## Mean nearest-neighbour distance and density of crystals that contain palladium

The mean nearest-neighbour distance and density of 12 crystals that contain palladium were calculated with rVV10 in the unnamed plane-wave code, and the results are collected in the following table. The mean atomic mass is included for reference. It is derived from the formula rather than from the calculations.

<table>
<tr><th>crystal</th><th>structure</th><th>mean nearest-neighbour distance (Å)</th><th>density (g/cm³)</th><th>mean atomic mass (u)</th></tr>
<tr><td>HfVPd3Te10</td><td>Cm</td><td>2.756</td><td>7.4</td><td>122</td></tr>
<tr><td>PdTe2</td><td>Pbca</td><td>2.795</td><td>7.7</td><td>121</td></tr>
<tr><td>PdSe2</td><td>Fd-3m</td><td>2.554</td><td>6.1</td><td>88</td></tr>
<tr><td>PdSe2</td><td>P6_3/mmc</td><td>2.603</td><td>6.7</td><td>88</td></tr>
<tr><td>Pd2TeSeS2</td><td>P2_1</td><td>2.385</td><td>5.9</td><td>81</td></tr>
<tr><td>PdSeS</td><td>P2_1/c</td><td>2.324</td><td>5.7</td><td>72</td></tr>
<tr><td>PdSeS</td><td>Pca2_1</td><td>2.322</td><td>5.6</td><td>72</td></tr>
<tr><td>ZnFe2Pd</td><td>P4/mmm</td><td>2.611</td><td>8.6</td><td>71</td></tr>
<tr><td>Ti2ZnPd</td><td>P4/mmm</td><td>2.741</td><td>7.0</td><td>67</td></tr>
<tr><td>Pd4SeS7</td><td>P3m1</td><td>2.448</td><td>5.4</td><td>61</td></tr>
<tr><td>PdS2</td><td>Pbca</td><td>2.202</td><td>4.8</td><td>57</td></tr>
<tr><td>PdS2</td><td>Pa-3</td><td>2.229</td><td>5.2</td><td>57</td></tr>
</table>

A larger mean nearest-neighbour distance is, for most entries, accompanied by a higher density. One exception concerns HfVPd3Te10 and ZnFe2Pd. The mean nearest-neighbour distance is larger for HfVPd3Te10 (2.756 Å) than for ZnFe2Pd (2.611 Å), whereas the density is lower for HfVPd3Te10 (7.4 g/cm³) than for ZnFe2Pd (8.6 g/cm³).